### A look at interlayer binding energy and mean nearest-neighbour distance in sheets that contain germanium

Calculations with LDA, run in CP2K, supplied the interlayer binding energy and mean nearest-neighbour distance of the 7 sheets that contain germanium collected in the table below.

| crystal | form | binding energy of the two layers (J/m²) | mean nearest-neighbour distance (Å) |
|---|---|---|---|
| GeIBr | turned 180°, I over Br | 0.075 | 2.846 |
| Al2GeI2 | turned 180°, I over I | 0.076 | 2.716 |
| GeBi2Te4 | parallel, Te over Te | 0.111 | 2.991 |
| GeSb2Se4 | parallel, Se over Se | 0.129 | 2.747 |
| Sc2GeTe2Se2 | turned 180°, Se over Se | 0.170 | 2.680 |
| ScGe2SbSe5 | parallel, Se over a deeper Se | 0.219 | 2.708 |
| GeSb2S4 | parallel, S over a deeper S | 0.307 | 2.628 |

As a rule, crystals with a larger mean nearest-neighbour distance here have a lower interlayer binding energy, though the pattern is not without exceptions. GeBi2Te4 and GeIBr go against the tendency: GeBi2Te4 has the larger mean nearest-neighbour distance of the two (2.991 Å against 2.846 Å), while its interlayer binding energy is higher (0.111 J/m² against 0.075 J/m²).